### Calculated Young's modulus, mean nearest-neighbour distance and bulk modulus of crystals with the zinc-blende structure

The table lists the Young's modulus, mean nearest-neighbour distance and bulk modulus of 10 crystals with the zinc-blende structure, calculated with GFN1-xTB in tblite.

| crystal | Young's modulus (GPa) | mean nearest-neighbour distance (Å) | bulk modulus (GPa) |
|---|---|---|---|
| GeC | 265 | 2.006 | 159 |
| BAs | 304 | 2.039 | 158 |
| BeSe | 165 | 2.227 | 88 |
| CuCl | 35 | 2.385 | 60 |
| BeTe | 145 | 2.405 | 88 |
| SiGe | 100 | 2.468 | 76 |
| CuBr | 33 | 2.515 | 51 |
| SiSn | 64 | 2.613 | 64 |
| CuI | 46 | 2.681 | 53 |
| AgBr | 16 | 2.739 | 38 |

In most pairs of crystals, the one whose bulk modulus is higher has the smaller mean nearest-neighbour distance. SiGe has a higher bulk modulus than CuCl (76 GPa against 60 GPa), yet its mean nearest-neighbour distance is larger, at 2.468 Å against 2.385 Å. Along the series CuCl 2.385 Å, CuBr 2.515 Å, CuI 2.681 Å, in which a single element descends one group, each step gives a higher value of the mean nearest-neighbour distance.